# Crystals of four elements compared by maximum atomic spin moments

Calculated values of maximum atomic spin moments for 9 crystals of four elements are collected in the table. The calculations used BEEF-vdW in VASP 6.6.1. The crystal structures were relaxed beforehand with another method, PBEsol. The mean atomic mass is not a result of the calculations but follows directly from the formula.

| crystal | mean atomic mass (u) | max. spin moment of an atom (μB) |
|---|---|---|
| CoNi4Cu3O8 (R-3m) | 38.3 | 0.260 |
| CoCu3Pd4O8 (R-3m) | 50.2 | 0.337 |
| Ca4CoNiO6 (C2/m) | 31.2 | 1.122 |
| CrFeCoGe (F-43m) | 59.9 | 1.724 |
| GaFe2AgTe4 (Fmm2) | 100.0 | 2.863 |
| GaFe2AgTe4 (P1) | 100.0 | 2.876 |
| Gd4BiSbN4 (P4/mmm) | 101.6 | 6.675 |
| Gd4BiSbS4 (P4/mmm) | 108.8 | 6.737 |
| Gd4BiSbC4 (P4/mmm) | 100.8 | 6.740 |

Looking at the maximum atomic spin moment alone, the range runs from 0.260 μB for CoNi4Cu3O8 to 6.740 μB for Gd4BiSbC4. In most cases, the maximum atomic spin moment is larger where the mean atomic mass is higher. Against the trend, the maximum atomic spin moment of CoNi4Cu3O8 (0.260 μB) is smaller than that of Ca4CoNiO6 (1.122 μB), even though the mean atomic mass of CoNi4Cu3O8 is higher, 38.3 u against 31.2 u. The 3 crystals that contain gadolinium have a mean maximum atomic spin moment of 6.717 μB, the others one of 1.530 μB. A clear contrast appears between GaFe2AgTe4 (P1) and Gd4BiSbN4: nearly equal in mean atomic mass (100.0 u, 101.6 u), they differ in maximum atomic spin moment (2.876 μB, 6.675 μB).

Not all of these crystals are known to exist outside calculations. Results of this kind do not show which ones can be made.